**Calculated minimum direct gap, Poisson's ratio and volume per atom of crystals that contain potassium**

This table contains calculated minimum direct gap, Poisson's ratio and volume per atom for 12 crystals that contain potassium. Method: PBEsol. Code: VASP. The mean atomic mass is fixed by the formula and does not depend on the calculations. Whether each of these crystals can actually be made is not determined by such calculations, and some are known only on paper.

| crystal | structure | mean atomic mass (u) | minimum direct gap (eV) | Poisson's ratio | volume per atom (Å³) |
|---|---|---|---|---|---|
| KAgO2 | P2_1/c | 44.74 | 0.844 | 0.3056 | 15.0 |
| K2NaScF6 | Fm-3m | 26.01 | 6.867 | 0.2611 | 15.1 |
| KNbS3 | R3m | 45.64 | 1.391 | 0.3495 | 22.9 |
| K2NiCl4 | P4/mmm | 39.81 | 0.655 | 0.2484 | 27.8 |
| KCuTe | P6_3/mmc | 76.75 | 0.661 | 0.2435 | 28.0 |
| K3IO | Pm-3m | 52.04 | 1.084 | 0.2245 | 29.2 |
| KLiHgTe2 | I-4m2 | 100.37 | 0.524 | 0.3338 | 30.0 |
| K3P | Fm-3m | 37.07 | 1.006 | 0.2889 | 30.3 |
| KZnSb | P6_3/mmc | 75.41 | 0.600 | 0.2156 | 30.5 |
| CsKMgSe2 | P-4m2 | 70.85 | 1.758 | 0.3451 | 33.5 |
| K2Se | antifluorite | 52.39 | 2.257 | 0.2852 | 36.9 |
| KNaI2 | R-3m | 78.97 | 3.683 | 0.2827 | 37.7 |

Extremes of Poisson's ratio: maximum 0.3495 (KNbS3), minimum 0.2156 (KZnSb). No clear relation between Poisson's ratio and minimum direct gap appears in this table.